Calculated values of minimum direct gap, electron affinity and ionisation energy for films that contain selenium

The table lists the minimum direct gap, electron affinity and ionisation energy of 17 films that contain selenium, which we calculate with HSE06 in VASP. We relax the crystal structures with PBEsol before these calculations.

```
crystal	crystal structure	film	minimum direct gap (eV)	electron affinity (eV)	ionisation energy (eV)
ZnBe3Se2S2(11-20)	R3m	3.6 Å	4.9	2.334	7.083
Pb2SeS(100)	Pmn2_1	4.3 Å	2.4	2.971	5.228
SnPb4Se5(100)	I4/mmm	4.3 Å	1.9	3.083	4.982
GaCuSeS(010)	Cc	3.8 Å	3.1	3.198	6.345
Mg2Zn2TeSe3(11-20)	–	8 Å, Te at the surface	3.2	3.210	6.389
ZnSe(110)	–	8 Å, Se at the surface	3.0	3.312	6.330
PbSe(001)	rock salt	9.2 Å	1.2	3.527	4.715
Zn3Cd2Se2S3(11-20)	R3m	8.0 Å	3.1	3.564	6.647
Zn2CdSe2S(11-20)	P3m1	10.1 Å	2.8	3.610	6.400
Cd3TeSe2(10-10)	–	11 Å, Te at the surface	1.6	3.950	5.526
SnPb2Te2Se(10-10)	P-3m1	7.7 Å	1.1	4.093	5.090
CdSe(10-10)	wurtzite	11.2 Å	2.1	4.149	6.216
GaAgSe2(110)	I-42d	6.3 Å	2.2	4.218	6.369
Hg2TeSe(110)	Pmc2_1	7.7 Å	1.3	4.235	5.511
HgSe(110)	zinc blende	6.6 Å	1.4	4.312	5.760
TlCuSe2(110)	I-42d	8.3 Å	0.8	4.642	5.402
Te5Se(100)	C2	5.9 Å	1.2	4.932	5.560
```

ZnBe3Se2S2(11-20) has the highest ionisation energy in the table, 7.083 eV, and PbSe(001) has the lowest ionisation energy, 4.715 eV. As a tendency, the table pairs a larger minimum direct gap with a higher ionisation energy. Pb2SeS(100) and HgSe(110) go against this tendency. The minimum direct gap of Pb2SeS(100) is larger (2.4 eV against 1.4 eV), yet its ionisation energy is lower (5.228 eV against 5.760 eV). A second exception involves SnPb4Se5(100) and Te5Se(100): SnPb4Se5(100) has the larger minimum direct gap (1.9 eV against 1.2 eV), yet its ionisation energy is lower than that of Te5Se(100) (4.982 eV against 5.560 eV). We split the table into the 4 crystals that contain lead and the others. The mean ionisation energy is 5.004 eV for the first group and 6.118 eV for the second.